We begin with a table of 10 crystals of space group P-6m2 and their volume per atom, basal-plane product of resistivity and mean free path and Drude plasma energy. The values come from calculations with PBEsol, carried out in the unnamed plane-wave code. We should keep in mind that the mean atomic mass is taken from the formula. It is not a calculated result.

```
crystal   volume per atom (Å³)  basal-plane product of resistivity and mean free path (×10⁻¹⁶ Ω m²)  Drude plasma energy (eV)  mean atomic mass (u)
AlCu2Ag                 15.743                                                                7.716                     8.101                  65.5
Au3Pt                   16.472                                                                8.021                     7.186                 196.5
TiTaRu2                 15.021                                                                7.160                     5.202                 107.7
TaNbGe2                 21.495                                                               13.327                     4.562                 104.8
NbRuN2                  10.295                                                                9.101                     4.263                  55.5
In2Ni3Ag                16.312                                                               14.912                     4.106                  85.6
Mo2SiC                  12.280                                                               17.589                     3.995                  58.0
ZrTi                    19.567                                                               14.859                     3.142                  69.5
TaNbB2                  14.352                                                               55.118                     2.658                  73.9
HfWN2                   10.785                                                               31.846                     1.879                  97.6
```

Of all the crystals listed, AlCu2Ag has the highest Drude plasma energy, at 8.101 eV. The lowest Drude plasma energy belongs to HfWN2, at 1.879 eV. Crystals with a larger basal-plane product of resistivity and mean free path tend to have a lower Drude plasma energy. An exception is AlCu2Ag. Its basal-plane product of resistivity and mean free path (7.716 ×10⁻¹⁶ Ω m²) is larger than that of TiTaRu2 (7.160 ×10⁻¹⁶ Ω m²), while its Drude plasma energy (8.101 eV) is higher than that of TiTaRu2 (5.202 eV).